Maximum zone-centre phonon frequency without LO shift and lattice parameter a for crystals of space group P4_2/mmc

For 6 crystals of space group P4_2/mmc we calculated the maximum zone-centre phonon frequency without LO shift and lattice parameter a with PBEsol in GPAW 26.7.0. The values are set out in the following table.

| crystal | max. phonon at Γ, no LO shift (cm⁻¹) | a (Å) |
|---|---|---|
| SnH | 985.85 | 3.9277 |
| PtO | 628.78 | 3.1014 |
| PdO | 592.51 | 3.0425 |
| CuS | 348.68 | 3.4389 |
| PtS | 476.57 | 3.4753 |
| NiO | 677.07 | 2.7838 |

The maximum zone-centre phonon frequency without LO shift and the lattice parameter a do not appear to be related in any consistent way here. In the series NiO 677.07 cm⁻¹, PdO 592.51 cm⁻¹, PtO 628.78 cm⁻¹, one element is replaced by the next one down its group, but the maximum zone-centre phonon frequency without LO shift neither rises nor falls throughout.